Surface energy and mean nearest-neighbour distance of films with (100) faces that contain copper

For 15 films with (100) faces that contain copper, the surface energy and mean nearest-neighbour distance given here were computed at the EAM level using LAMMPS.

| crystal | crystal structure | film | surface energy (J/m²) | mean nearest-neighbour distance (Å) |
|---|---|---|---|---|
| AlCu3(100) | Pmmn | 8.3 Å | 1.244 | 2.4698 |
| TiCu2Mo(100) | Pmn2_1 | 4.4 Å | 1.427 | 2.5544 |
| AlCu8(100) | I4/mmm | 7.6 Å | 1.497 | 2.5314 |
| AlCu(100) | C2/m | 15.7 Å | 1.598 | 2.4725 |
| CuAu(100) | Pmmn | 5.6 Å | 1.633 | 2.5315 |
| TiCu(100) | P4/nmm | 4.7 Å | 1.700 | 2.6073 |
| Co3NiCu2(100) | C2/m | 4.1 Å | 1.766 | 2.4741 |
| CoNiCuMo(100) | I-4m2 | 7.2 Å | 1.793 | 2.4895 |
| NiCu(100) | C2/m | 9.9 Å | 1.864 | 2.4844 |
| CuAu2Pt3(100) | C2/m | 17.3 Å | 1.877 | 2.6656 |
| Co2NiCu(100) | I4/mmm | 3.4 Å | 1.925 | 2.4867 |
| Ni2Cu5(100) | C2/m | 8.2 Å | 2.437 | 2.5135 |
| NiCu2(100) | C2/m | 3.8 Å | 2.481 | 2.4503 |
| Cu3Pt(100) | P2/m | 4.2 Å | 2.497 | 2.3894 |
| Ni2Cu(100) | I4/mmm | 3.7 Å | 3.085 | 2.4981 |

Comparing the mean nearest-neighbour distance with the surface energy across the table reveals no consistent pattern. The surface energy is highest for Ni2Cu(100) and lowest for AlCu3(100), with values of 3.085 J/m² and 1.244 J/m² respectively.